Values of mean nearest-neighbour distance and surface energy calculated for films with (11-20) faces that contain arsenic

Calculations with MACE-MPA-0, carried out in MACE 0.3.16, provided the mean nearest-neighbour distance and surface energy of the 16 films with (11-20) faces that contain arsenic given in the table.

```
crystal             crystal structure    film  mean nearest-neighbour distance (Å)  surface energy (J/m²)
Ni2SbAs(11-20)                  P-6m2   3.8 Å                                2.371                   0.66
Cd2AsCl(11-20)                   P3m1   6.7 Å                                2.602                   0.11
Ga3SbAs2(11-20)                  P3m1   4.1 Å                                2.482                   0.43
Al2GaIn2As5(11-20)                R3m   6.2 Å                                2.505                   0.52
In2AsP(11-20)                    P3m1   4.2 Å                                2.532                   0.41
Al5As4P(11-20)                    R3m   4.0 Å                                2.395                   0.63
AlInAsP(11-20)                   P3m1   6.1 Å                                2.435                   0.49
GaAlAs2(11-20)                    R3m  16.0 Å                                2.463                   0.62
Sr2Ag2PbAs(11-20)               P-6m2   9.4 Å                                2.876                   0.59
Al3Ga2Sb4As(11-20)                R3m   4.3 Å                                2.589                   0.43
B5Sb2AsP2(11-20)                  R3m   6.9 Å                                1.987                   0.67
AlIn2SbAs2(11-20)                P3m1   6.6 Å                                2.584                   0.40
Al3In2As5(11-20)                  R3m   4.1 Å                                2.487                   0.48
Al3AsP2(11-20)                   P3m1   9.9 Å                                2.355                   0.77
CoNiAs2(11-20)                  P-3m1   7.2 Å                                2.329                   1.06
In3AsP2(11-20)                   P3m1   8.4 Å                                2.559                   0.51
```

Where the mean nearest-neighbour distance is larger, the surface energy is mostly lower. Counter to this tendency, the surface energy of Sr2Ag2PbAs(11-20) (0.59 J/m²) is higher than that of Ga3SbAs2(11-20) (0.43 J/m²), even though the mean nearest-neighbour distance of Sr2Ag2PbAs(11-20) is larger (2.876 Å vs 2.482 Å).